**Computed maximum atomic spin moment and gap between filled and empty levels across point defects in crystals that contain nitrogen**

For 11 point defects in crystals that contain nitrogen, I calculated maximum atomic spin moment and gap between filled and empty levels with r2SCAN in VASP 6.6.1, and the table collects them.

| crystal | crystal structure | defect | max. spin moment of an atom (μB) | gap between filled and empty levels (eV) |
|---|---|---|---|---|
| BN | zinc blende | Cd-doped, cell of 54 atoms | 0.13 | 0.00 |
| ScAl2N3 | Cm | 5.56% C | 0.32 | 1.00 |
| AlN | wurtzite | N vacancy, cell of 47 atoms | 0.11 | 0.66 |
| GaN | zinc blende | Ag-doped, cell of 32 atoms | 0.39 | 0.00 |
| ZnN2O6 | Pa-3 | Zn vacancy, cell of 35 atoms | 0.11 | 0.00 |
| AlGaB4N6 | Pm | Zn-doped, cell of 24 atoms | 0.25 | 0.00 |
| Al3BN4 | Cmc2_1 | Zn-doped, cell of 48 atoms | 0.14 | 0.00 |
| Al4GaInN6 | Cm | Ga interstitial, cell of 25 atoms | 0.17 | 0.54 |
| Sr6AlGaN6 | P-6 | C-doped, cell of 28 atoms | 0.39 | 0.51 |
| GaAlN2 | P3m1 | Pb-doped, cell of 36 atoms | 0.20 | 0.08 |
| Al2InN3 | Cmc2_1 | Hg-doped, cell of 36 atoms | 0.40 | 0.30 |

Splitting the table, the 3 crystals that contain boron average 0.00 eV in gap between filled and empty levels, and the others 0.39 eV. In this table, maximum atomic spin moment and gap between filled and empty levels don't appear to be related in any clear way.